**Films with (001) faces compared by mean nearest-neighbour distance and surface energy**

This entry collects the mean nearest-neighbour distance and surface energy of 16 films with (001) faces. All values come from PBEsol calculations run in GPAW.

```json
[
  {"crystal": "PtRu2(001)", "crystal structure": "Immm", "film": "8.2 Å", "mean nearest-neighbour distance (Å)": 2.5900, "surface energy (J/m²)": 3.596},
  {"crystal": "CdO(001)", "crystal structure": "rock salt", "film": "7.1 Å", "mean nearest-neighbour distance (Å)": 2.3345, "surface energy (J/m²)": 0.702},
  {"crystal": "PbS(001)", "crystal structure": "rock salt", "film": "8.9 Å", "mean nearest-neighbour distance (Å)": 2.8506, "surface energy (J/m²)": 0.306},
  {"crystal": "Ni(001)", "crystal structure": "fcc", "film": "6.9 Å", "mean nearest-neighbour distance (Å)": 2.4103, "surface energy (J/m²)": 2.655},
  {"crystal": "ZrTiSi4(001)", "crystal structure": "P2/c", "film": "6.4 Å", "mean nearest-neighbour distance (Å)": 2.4630, "surface energy (J/m²)": 2.212},
  {"crystal": "SnF2(001)", "crystal structure": "P2_12_12_1", "film": "8.2 Å", "mean nearest-neighbour distance (Å)": 2.0742, "surface energy (J/m²)": 0.085},
  {"crystal": "PdF2(001)", "crystal structure": "rutile", "film": "5.2 Å", "mean nearest-neighbour distance (Å)": 1.9798, "surface energy (J/m²)": 0.591},
  {"crystal": "ScP(001)", "crystal structure": "rock salt", "film": "15.8 Å", "mean nearest-neighbour distance (Å)": 2.5999, "surface energy (J/m²)": 0.895},
  {"crystal": "Ta4GaSe8(001)", "crystal structure": "F-43m", "film": "10.3 Å", "mean nearest-neighbour distance (Å)": 2.4836, "surface energy (J/m²)": 0.430},
  {"crystal": "AgF(001)", "crystal structure": "rock salt", "film": "4.9 Å", "mean nearest-neighbour distance (Å)": 2.4497, "surface energy (J/m²)": 0.282},
  {"crystal": "ZrAs2(001)", "crystal structure": "Pnma", "film": "18.0 Å", "mean nearest-neighbour distance (Å)": 2.6684, "surface energy (J/m²)": 1.485},
  {"crystal": "YP(001)", "crystal structure": "rock salt", "film": "16.8 Å", "mean nearest-neighbour distance (Å)": 2.7722, "surface energy (J/m²)": 0.848},
  {"crystal": "Al2Ga(001)", "crystal structure": "C2/c", "film": "11.5 Å", "mean nearest-neighbour distance (Å)": 2.8503, "surface energy (J/m²)": 0.859},
  {"crystal": "SiO2(001)", "crystal structure": "P4_32_12", "film": "5.3 Å", "mean nearest-neighbour distance (Å)": 1.5822, "surface energy (J/m²)": 2.036},
  {"crystal": "Nb5Se2S2(001)", "crystal structure": "C2/m", "film": "20.8 Å", "mean nearest-neighbour distance (Å)": 2.5276, "surface energy (J/m²)": 0.899},
  {"crystal": "VO2(001)", "crystal structure": "rutile", "film": "7.0 Å", "mean nearest-neighbour distance (Å)": 1.8247, "surface energy (J/m²)": 1.451}
]
```

Of the crystals in the table, PbS(001) has the largest mean nearest-neighbour distance, at 2.8506 Å, and SiO2(001) has the smallest, at 1.5822 Å. Whatever the mean nearest-neighbour distance, the surface energy varies without any evident dependence on it in this set. A near match in mean nearest-neighbour distance (2.4630 Å for ZrTiSi4(001), 2.4836 Å for Ta4GaSe8(001)) does not carry over to the surface energy, which is 2.212 J/m² for ZrTiSi4(001) and 0.430 J/m² for Ta4GaSe8(001).